Using VASP with PBEsol, the density of states near the Fermi level, lattice parameter a and formation energy were calculated for 8 crystals of space group Pm-3n, and the results are gathered in the table. Note on the columns: the mean atomic mass is derived from the formula, not from the calculations.

```
crystal  DOS within 0.2 eV of the Fermi level (states/eV per atom)  mean atomic mass (u)   a (Å)  formation energy (eV/atom)
VSi3                                                           0.6                  33.8  4.7188                      -0.059
V3Si                                                           1.5                  45.2  4.6516                      -0.516
Cr3Si                                                          0.7                  46.0  4.4641                      -0.401
V3Co                                                           0.8                  52.9  4.5904                      -0.222
Nb3Ge                                                          1.3                  87.8  5.1028                      -0.337
Nb3Tl                                                          1.5                 120.8  5.2766                       0.142
MgTa3                                                          1.3                 141.8  5.2309                       0.355
OsRe3                                                          0.8                 187.2  4.8890                       0.217
```

There is a general trend for the formation energy to be higher where the lattice parameter a is larger. Nb3Ge does not fit this tendency: its lattice parameter a is larger than that of VSi3 (5.1028 Å against 4.7188 Å), yet its formation energy is lower (-0.337 eV/atom against -0.059 eV/atom).

At one end of the range sits Nb3Tl, with a lattice parameter a of 5.2766 Å. At the other end is Cr3Si, with 4.4641 Å. Taken as a group, the 3 crystals that contain silicon show a mean lattice parameter a of 4.6115 Å. For the remaining crystals the mean is 5.0179 Å.